Here we look at 11 crystals of space group Fd-3m. Their volume per atom and transverse speed of sound were calculated with r2SCAN in the unnamed code and are given in the table. Note for the mean atomic mass: it comes from the formula alone, not from the calculations.

| crystal | volume per atom (Å³) | transverse speed of sound (km/s) | mean atomic mass (u) |
|---|---|---|---|
| LiReO4 | 13.594 | 1.51 | 43 |
| SnSe2 | 27.249 | 2.05 | 92 |
| Pd | 15.801 | 2.19 | 106 |
| LiZn | 14.172 | 2.67 | 36 |
| VAgO3 | 11.989 | 2.95 | 41 |
| TaAgO3 | 14.133 | 2.96 | 67 |
| LiGa | 14.681 | 2.99 | 38 |
| TiO2 | 24.216 | 3.18 | 27 |
| AgSbO3 | 13.601 | 3.31 | 56 |
| Fe3O4 | 10.777 | 3.45 | 33 |
| LiAl | 15.946 | 4.80 | 17 |

Crystals with a higher transverse speed of sound mostly have a lower mean atomic mass. The tendency does not hold everywhere. Compare AgSbO3 and LiZn: the transverse speed of sound is 3.31 km/s for AgSbO3 and 2.67 km/s for LiZn, while the mean atomic mass is 56 u for AgSbO3 and 36 u for LiZn, so the mean atomic mass of AgSbO3 is higher. Of the crystals in the table, LiAl has the highest transverse speed of sound, at 4.80 km/s, and LiReO4 has the lowest transverse speed of sound, at 1.51 km/s.